Results for crystals of three elements: density and mean nearest-neighbour distance

The density and mean nearest-neighbour distance of 18 crystals of three elements were computed at the revPBE level with GPAW 26.7.0. The table below collects the results.

```
crystal	density (g/cm³)	mean nearest-neighbour distance (Å)
MgAl2S4 (spinel)	2.505	2.4508
SnSiO4 (F-43m)	2.517	1.6851
Mg4GeSn (P4/mmm)	3.239	2.8605
CaGa2P2 (P6_3/mmc)	3.616	2.5748
Sc2PBr3 (P4/mmm)	3.786	2.6935
LiZnAs (half-Heusler)	4.463	2.6106
SrTiO3 (cubic perovskite)	4.873	2.1490
TlPbI3 (cubic perovskite)	4.888	3.4958
MgZnO2 (R-3m)	4.998	2.1515
ZnCdSe2 (P-4m2)	5.128	2.5670
ZnCdTe2 (P-4m2)	5.362	2.7581
MgSnTe2 (P4/mmm)	5.414	3.1227
NbGaC2 (P3m1)	5.474	2.0415
BaCd2As2 (P-3m1)	5.842	2.9152
GaIn3N4 (Pm)	6.418	2.0958
BaNbO3 (cubic perovskite)	6.494	2.2435
Pb2TeSe (R-3m)	7.734	3.1864
SnPbO3 (cubic perovskite)	8.744	2.2420
```

The highest density was found for SnPbO3, at 8.744 g/cm³. The lowest density belonged to MgAl2S4, at 2.505 g/cm³. No clear relation between mean nearest-neighbour distance and density was seen in this table. Of the entries, 3 contain lead. Their mean density was 7.122 g/cm³, compared with 4.675 g/cm³ for the others.